# Point defects in crystals that contain tin compared by maximum gap near the Fermi level and maximum atomic spin moment

The maximum gap near the Fermi level and maximum atomic spin moment of 12 point defects in crystals that contain tin were calculated with revTPSS in VASP 6.6.1 and are gathered in the table that follows. All structures were first relaxed with r2SCAN, and the properties were then calculated on those geometries.

\begin{tabular}{lrrrr}
\hline
crystal & crystal structure & defect & max. gap near the Fermi level (eV) & max. spin moment of an atom (μB) \\
\hline
MgZnSn4O10 & Amm2 & 10\% N & 0.7 & 0.52 \\
SnSe2O6 & Pa-3 & Al-doped, cell of 36 atoms & 3.4 & 0.09 \\
Si3Ge2SnN8 & Pm & Ge vacancy (site 2 of 2), cell of 27 atoms & 1.2 & 0.89 \\
SrSnO3 & R-3 & In-doped, cell of 30 atoms & 2.8 & 0.14 \\
ZnSnP2 & I-42d & Nb-doped, cell of 32 atoms & 0.4 & 0.72 \\
Mg2SiSnO6 & R3 & B-doped, cell of 40 atoms & 3.2 & 0.21 \\
SnSiO4 & P2\_1 & Ta-doped, cell of 24 atoms & 1.8 & 0.36 \\
Ti2SnPb3O9 & P4mm & H interstitial, cell of 31 atoms & 0.2 & 0.23 \\
GeSnO4 & I-4m2 & In-doped, cell of 30 atoms & 1.4 & 0.14 \\
Mg4SiSnO8 & F-43m & Mg vacancy, cell of 27 atoms & 2.5 & 0.41 \\
CaSnO3 & R-3 & 12.5\% Ga & 3.2 & 0.10 \\
SiGe2Sn3N8 & Pm & 12.5\% C & 0.3 & 0.38 \\
\hline
\end{tabular}

At 0.89 μB, the maximum atomic spin moment of the Ge vacancy in Si3Ge2SnN8 is the largest listed, whereas that of Al-doped SnSe2O6, at 0.09 μB, is the smallest. On the whole, the maximum atomic spin moment runs against the maximum gap near the Fermi level. Where the maximum gap near the Fermi level is larger, the maximum atomic spin moment is usually smaller. Not every pair follows it, however. For the Ge vacancy in Si3Ge2SnN8 the maximum gap near the Fermi level is 1.2 eV and for the H interstitial in Ti2SnPb3O9 it is 0.2 eV, so the Ge vacancy in Si3Ge2SnN8 has the larger maximum gap near the Fermi level, but its maximum atomic spin moment of 0.89 μB is larger than the 0.23 μB found for the H interstitial in Ti2SnPb3O9.